For this table I ran UPET with PET-MAD-S 1.6 on 11 crystals of two elements and took their bulk modulus, transverse speed of sound, formation energy and Young's modulus from the output.

```json
[
  {"crystal": "MoPb2 (P6_222)", "bulk modulus (GPa)": 95, "transverse speed of sound (km/s)": 1.9, "formation energy (eV/atom)": 0.7350, "Young's modulus (GPa)": 124},
  {"crystal": "GaSb (rock salt)", "bulk modulus (GPa)": 55, "transverse speed of sound (km/s)": 1.8, "formation energy (eV/atom)": 0.0634, "Young's modulus (GPa)": 59},
  {"crystal": "Nb2W3 (I4/mmm)", "bulk modulus (GPa)": 178, "transverse speed of sound (km/s)": 2.3, "formation energy (eV/atom)": -0.0199, "Young's modulus (GPa)": 204},
  {"crystal": "GeS (rock salt)", "bulk modulus (GPa)": 56, "transverse speed of sound (km/s)": 2.9, "formation energy (eV/atom)": -0.1714, "Young's modulus (GPa)": 90},
  {"crystal": "Pd2Pb3 (P-3m1)", "bulk modulus (GPa)": 67, "transverse speed of sound (km/s)": 1.1, "formation energy (eV/atom)": -0.2059, "Young's modulus (GPa)": 36},
  {"crystal": "RuSb2 (Pnnm)", "bulk modulus (GPa)": 117, "transverse speed of sound (km/s)": 3.1, "formation energy (eV/atom)": -0.2782, "Young's modulus (GPa)": 202},
  {"crystal": "Ti3Pd2 (I4/mmm)", "bulk modulus (GPa)": 126, "transverse speed of sound (km/s)": 2.6, "formation energy (eV/atom)": -0.4385, "Young's modulus (GPa)": 132},
  {"crystal": "LaH2 (fluorite)", "bulk modulus (GPa)": 50, "transverse speed of sound (km/s)": 2.7, "formation energy (eV/atom)": -0.7115, "Young's modulus (GPa)": 87},
  {"crystal": "PtP2 (Pa-3)", "bulk modulus (GPa)": 160, "transverse speed of sound (km/s)": 3.5, "formation energy (eV/atom)": -0.7924, "Young's modulus (GPa)": 270},
  {"crystal": "TaN (rock salt)", "bulk modulus (GPa)": 291, "transverse speed of sound (km/s)": 2.0, "formation energy (eV/atom)": -0.9797, "Young's modulus (GPa)": 166},
  {"crystal": "ZrN (rock salt)", "bulk modulus (GPa)": 209, "transverse speed of sound (km/s)": 4.3, "formation energy (eV/atom)": -1.9779, "Young's modulus (GPa)": 328}
]
```

As far as I can see, Young's modulus and bulk modulus tend to rise together here. An exception I noticed is PtP2: its Young's modulus of 270 GPa is above the 166 GPa of TaN, but its bulk modulus, 160 GPa, is lower than the 291 GPa I get for TaN. LaH2 and Pd2Pb3 likewise do not fit. Although the Young's modulus of LaH2 is higher (87 GPa versus 36 GPa), LaH2 has a bulk modulus of 50 GPa, which is lower than the 67 GPa I got for Pd2Pb3.